Listed are 11 crystals that contain oxygen together with their band gaps. The values were calculated in CP2K with PBE. The structural parameters on which these values rest were obtained in an earlier relaxation with LDA. Unlike the other columns, the mean atomic mass is obtained from the formula alone and not from the calculations.

| crystal | mean atomic mass (u) | band gap (eV) |
|---|---|---|
| Mg2SiGeO6 (R3) | 24.5 | 4.987 |
| Si2GeO6 (C222) | 25.0 | 4.818 |
| Sc2AlGaO6 (R3) | 28.3 | 4.489 |
| TiSi2O6 (C222) | 22.2 | 4.346 |
| Ba2TiSnO6 (Fm-3m) | 53.7 | 3.107 |
| MgZnO2 (P4/mmm) | 30.4 | 1.733 |
| Hf2NbIrO8 (Cmm2) | 64.2 | 0.372 |
| La2TiRuO6 (Fm-3m) | 52.3 | 0.000 |
| Hf2TiTaO8 (Pmmm) | 59.5 | 0.000 |
| Fe2SnPbO6 (P4/mmm) | 53.4 | 0.000 |
| Sr2TiMnO6 (P4/mmm) | 37.4 | 0.000 |

In general, a higher mean atomic mass goes together with a smaller band gap in this set, although the relation is not strict. One departure from this pattern concerns Ba2TiSnO6 and Sr2TiMnO6. The mean atomic mass of Ba2TiSnO6 is higher (53.7 u against 37.4 u), while its band gap is larger (3.107 eV against 0.000 eV). Hf2NbIrO8 and La2TiRuO6 likewise depart from the tendency: Hf2NbIrO8 has the higher mean atomic mass (64.2 u against 52.3 u), but its band gap of 0.372 eV is larger than that of La2TiRuO6, which is 0.000 eV. A similar mean atomic mass does not imply a similar band gap: Ba2TiSnO6 and Fe2SnPbO6, at 53.7 u and 53.4 u, have band gap values of 3.107 eV and 0.000 eV. The 3 crystals that contain silicon have a mean band gap of 4.717 eV, against 1.213 eV for the remaining entries.

Whether each of these crystals can actually be synthesized is not shown by such calculations. Some are known only as hypothetical structures.